# Calculated density of states near the Fermi level and work function for films with (001) faces

Below are the density of states near the Fermi level and work function of 19 films with (001) faces, each calculated with LDA using VASP. The crystal structures were relaxed beforehand with r2SCAN.

```json
[
  {"crystal": "AuO(001)", "crystal structure": "C2/c", "film": "10.2 Å", "DOS within 0.2 eV of the Fermi level (states/eV per atom)": 0.736, "work function (eV)": 6.19},
  {"crystal": "Ni2Cu3(001)", "crystal structure": "C2/m", "film": "3.9 Å", "DOS within 0.2 eV of the Fermi level (states/eV per atom)": 1.926, "work function (eV)": 4.97},
  {"crystal": "WMo(001)", "crystal structure": "Imma", "film": "17.8 Å", "DOS within 0.2 eV of the Fermi level (states/eV per atom)": 0.659, "work function (eV)": 4.95},
  {"crystal": "NiSi(001)", "crystal structure": "P2_13", "film": "11.2 Å", "DOS within 0.2 eV of the Fermi level (states/eV per atom)": 0.345, "work function (eV)": 4.94},
  {"crystal": "GeC(001)", "crystal structure": "rock salt", "film": "19.5 Å", "DOS within 0.2 eV of the Fermi level (states/eV per atom)": 0.392, "work function (eV)": 4.80},
  {"crystal": "RuO2(001)", "crystal structure": "rutile", "film": "7.7 Å", "DOS within 0.2 eV of the Fermi level (states/eV per atom)": 0.506, "work function (eV)": 4.76},
  {"crystal": "TiSiGe(001)", "crystal structure": "P2/c", "film": "8.4 Å", "DOS within 0.2 eV of the Fermi level (states/eV per atom)": 0.713, "work function (eV)": 4.55},
  {"crystal": "TiTa2Si3Ge3(001)", "crystal structure": "C2", "film": "13.3 Å", "DOS within 0.2 eV of the Fermi level (states/eV per atom)": 0.614, "work function (eV)": 4.51},
  {"crystal": "PdSn(001)", "crystal structure": "Pnma", "film": "12.6 Å", "DOS within 0.2 eV of the Fermi level (states/eV per atom)": 0.480, "work function (eV)": 4.49},
  {"crystal": "HfTa2Si6(001)", "crystal structure": "C222", "film": "13.3 Å", "DOS within 0.2 eV of the Fermi level (states/eV per atom)": 0.513, "work function (eV)": 4.41},
  {"crystal": "TiCu(001)", "crystal structure": "P4/nmm", "film": "17.5 Å", "DOS within 0.2 eV of the Fermi level (states/eV per atom)": 0.976, "work function (eV)": 4.35},
  {"crystal": "Mo(001)", "crystal structure": "bcc", "film": "7.8 Å", "DOS within 0.2 eV of the Fermi level (states/eV per atom)": 1.381, "work function (eV)": 4.28},
  {"crystal": "Ti2MoSi6(001)", "crystal structure": "C222", "film": "6.5 Å", "DOS within 0.2 eV of the Fermi level (states/eV per atom)": 0.896, "work function (eV)": 3.92},
  {"crystal": "ThSb(001)", "crystal structure": "rock salt", "film": "18.9 Å", "DOS within 0.2 eV of the Fermi level (states/eV per atom)": 0.823, "work function (eV)": 3.72},
  {"crystal": "Ti3CN2(001)", "crystal structure": "I4/mmm", "film": "19.1 Å", "DOS within 0.2 eV of the Fermi level (states/eV per atom)": 0.352, "work function (eV)": 3.44},
  {"crystal": "YS(001)", "crystal structure": "rock salt", "film": "16.4 Å", "DOS within 0.2 eV of the Fermi level (states/eV per atom)": 0.415, "work function (eV)": 2.74},
  {"crystal": "Sr2CrO4(001)", "crystal structure": "I4/mmm", "film": "18.8 Å", "DOS within 0.2 eV of the Fermi level (states/eV per atom)": 0.401, "work function (eV)": 2.73},
  {"crystal": "ZrN(001)", "crystal structure": "rock salt", "film": "9.1 Å", "DOS within 0.2 eV of the Fermi level (states/eV per atom)": 0.447, "work function (eV)": 2.51},
  {"crystal": "Ba2MoO4(001)", "crystal structure": "I4/mmm", "film": "6.7 Å", "DOS within 0.2 eV of the Fermi level (states/eV per atom)": 0.548, "work function (eV)": 1.44}
]
```

- I find the largest work function for AuO(001) (6.19 eV) and the smallest for Ba2MoO4(001) (1.44 eV).
- Sorting by work function does not bring the density of states near the Fermi level into any recognisable order.
- The work function hardly differs between Ni2Cu3(001) (4.97 eV) and WMo(001) (4.95 eV), while the density of states near the Fermi level does, at 1.926 states/eV per atom against 0.659 states/eV per atom.